## A table of point defects in crystals that contain magnesium: maximum atomic spin moment and maximum gap near the Fermi level

Using PBE in GPAW, we calculated the maximum atomic spin moment and maximum gap near the Fermi level of 7 point defects in crystals that contain magnesium, and the results are collected in the table below. Before any of these values were calculated, the structures were relaxed using r2SCAN.

```
crystal    crystal structure                        defect  max. spin moment of an atom (μB)  max. gap near the Fermi level (eV)
Na2MgC2O6                R-3    Pb-doped, cell of 44 atoms                             0.133                                2.58
MgF2                  P3_121                       16.7% O                             0.519                                3.83
Mg3Se2S                I-4m2                        10% Sb                             0.256                                1.40
CaMgF4                P4/mmm    Ag-doped, cell of 24 atoms                             0.565                                4.76
MgSiO3                   R3c  Si vacancy, cell of 39 atoms                             0.328                                5.40
Mg3Te2Se               I-4m2                      16.7% Mn                             4.165                                1.65
Mg2VBr6                P-31m                      16.7% Se                             2.043                                0.48
```

For maximum gap near the Fermi level, the Si vacancy in MgSiO3 sits at the upper end of the table with 5.40 eV and Mg2VBr6 with 16.7% Se at the lower end with 0.48 eV. Plotting the maximum gap near the Fermi level against the maximum atomic spin moment for these crystals would give a scatter with no clear trend.